The table lists density of states near the Fermi level and work function for 12 films with (010) faces, all calculated at the PBE level with VASP.

```
crystal         crystal structure                     film  DOS within 0.2 eV of the Fermi level (states/eV per atom)  work function (eV)
Ta2ReW2Mo(010)                  –  14 Å, Re at the surface                                                       0.59               4.657
ZrTiN2(010)                  Pmmn                    4.5 Å                                                       0.51               2.635
Al6Co(010)                   Immm                    9.4 Å                                                       0.51               4.378
In2Ir(010)                   Fddd                   10.0 Å                                                       0.59               4.259
TaNbSi2(010)                 Amm2                    9.8 Å                                                       0.51               4.013
WMo(010)                     Cmmm                   18.0 Å                                                       0.66               4.606
TiVWN3(010)                  Amm2                    8.5 Å                                                       0.54               4.124
Ga2Hg(010)                      –  12 Å, Hg at the surface                                                       0.56               4.402
WMo3Si8(010)                 Immm                    7.9 Å                                                       0.49               4.443
NiGe(010)                    Pmmn                    5.0 Å                                                       0.43               4.327
Nb2VSn(010)                  Ama2                   11.0 Å                                                       1.16               4.432
AuPdSn2(010)                    –   8 Å, Au at the surface                                                       0.41               4.461
```

The density of states near the Fermi level ranges from 0.41 states/eV per atom for AuPdSn2(010) to 1.16 states/eV per atom for Nb2VSn(010). The density of states near the Fermi level and the work function do not follow each other in any clear way here.